Calculated maximum zone-centre phonon frequency without LO shift, Debye temperature and shear modulus for crystals that contain antimony

This table lists the maximum zone-centre phonon frequency without LO shift, Debye temperature and shear modulus of 7 crystals that contain antimony. The values were calculated with PET-OMAD-S+D3(BJ) in UPET.

```json
[
  {"crystal": "Al6SbAsP4", "structure": "Cm", "max. phonon at Γ, no LO shift (cm⁻¹)": 448.35, "elastic Debye temperature (K)": 419.56, "shear modulus (GPa)": 38.3},
  {"crystal": "Al3SbAsP", "structure": "Imm2", "max. phonon at Γ, no LO shift (cm⁻¹)": 407.97, "elastic Debye temperature (K)": 348.30, "shear modulus (GPa)": 32.9},
  {"crystal": "Ga3SbAsP", "structure": "Imm2", "max. phonon at Γ, no LO shift (cm⁻¹)": 337.84, "elastic Debye temperature (K)": 301.74, "shear modulus (GPa)": 35.3},
  {"crystal": "Al2InSbAs2", "structure": "I-4m2", "max. phonon at Γ, no LO shift (cm⁻¹)": 355.82, "elastic Debye temperature (K)": 277.71, "shear modulus (GPa)": 28.8},
  {"crystal": "GaAlSb2", "structure": "I-42d", "max. phonon at Γ, no LO shift (cm⁻¹)": 328.94, "elastic Debye temperature (K)": 258.05, "shear modulus (GPa)": 28.2},
  {"crystal": "In4SbAs2P", "structure": "P-42m", "max. phonon at Γ, no LO shift (cm⁻¹)": 301.06, "elastic Debye temperature (K)": 227.31, "shear modulus (GPa)": 24.2},
  {"crystal": "Ga4InSb5", "structure": "I-4m2", "max. phonon at Γ, no LO shift (cm⁻¹)": 224.49, "elastic Debye temperature (K)": 220.48, "shear modulus (GPa)": 23.9}
]
```

The shear modulus ranges from 23.9 GPa for Ga4InSb5 to 38.3 GPa for Al6SbAsP4. In most cases, a higher Debye temperature goes with a higher shear modulus. One exception can be seen when Al3SbAsP is compared with Ga3SbAsP. Al3SbAsP has the higher Debye temperature, 348.30 K against 301.74 K. But its shear modulus is lower, 32.9 GPa against 35.3 GPa. The mean shear modulus differs between two groups. It is 25.6 GPa for the 3 crystals that contain indium. It is 33.7 GPa for the others.